Listed here are 13 crystals of space group Cm that contain oxygen together with their band gaps, which were obtained from r2SCAN calculations in GPAW 26.7.0. The geometries used here come from an earlier relaxation with PBEsol. The column of mean atomic masses is derived from the formulas rather than computed.

```
crystal,mean atomic mass (u),band gap (eV)
ZrHfTi2O8,41.1,3.18
Y2SiGeO7,35.5,5.20
Sc2AlInO6,32.8,4.02
SiGeN2O,28.9,4.17
AlGaO3,28.9,3.91
MgZn2Cd2HgO6,56.4,0.42
Al3InO6,29.2,2.09
Zn4S3O,46.7,1.23
MgCd2Cu2HgO6,56.1,0.00
Al3GaO6,24.7,4.11
Al3BiO6,38.6,0.54
Zn4Te3O,82.5,1.47
AlInO3,38.0,2.69
```

Crystals with a higher mean atomic mass tend to have a smaller band gap. One deviation concerns Y2SiGeO7 and AlGaO3, where the mean atomic mass is higher for Y2SiGeO7 (35.5 u, compared with 28.9 u for AlGaO3) but the band gap of Y2SiGeO7 (5.20 eV) is larger than that of AlGaO3 (3.91 eV). The tendency is also broken by ZrHfTi2O8 and Al3InO6, since ZrHfTi2O8, despite its higher mean atomic mass (41.1 u, compared with 29.2 u for Al3InO6), has a band gap of 3.18 eV, which is larger than the 2.09 eV of Al3InO6.